Calculated mean nearest-neighbour distance and elastic constant C13 for crystals that contain lutetium

The table contains 12 crystals that contain lutetium together with their mean nearest-neighbour distance and elastic constant C13, which were calculated with r2SCAN in the unnamed code.

```
crystal             mean nearest-neighbour distance (Å)  C13 (GPa)
Lu5Sn3 (P6_3/mcm)                                 3.027       30.1
Lu2Ga8Cu (P4/mmm)                                 2.720       54.1
Lu2C (R-3m)                                       2.404       24.4
Lu5Y2GaN8 (P4/mmm)                                2.308       95.9
Lu2O3 (P-3m1)                                     2.218      111.9
Lu2O3 (P-4m2)                                     2.216       58.0
Lu2MgHfO6 (R3)                                    2.081       86.9
Lu3GaO6 (R-3)                                     2.057      131.2
Lu6AlGaO12 (R-3)                                  2.032      131.7
Lu3AlO6 (R-3)                                     2.008      130.1
LuNbGe2O8 (I-4m2)                                 1.810      137.2
LuNbSi2O8 (I-4m2)                                 1.710      142.8
```

Crystals with a higher elastic constant C13 tended to have a smaller mean nearest-neighbour distance. This did not hold for Lu5Y2GaN8 and Lu2O3 (P-4m2). The elastic constant C13 of Lu5Y2GaN8 was higher, 95.9 GPa against 58.0 GPa, yet its mean nearest-neighbour distance was larger, 2.308 Å against 2.216 Å. The mean elastic constant C13 was 116.2 GPa for the 8 crystals that contain oxygen and 51.1 GPa for the remaining ones. Calculations like these said nothing about whether the crystals can all be made. Some of them have never been more than paper structures.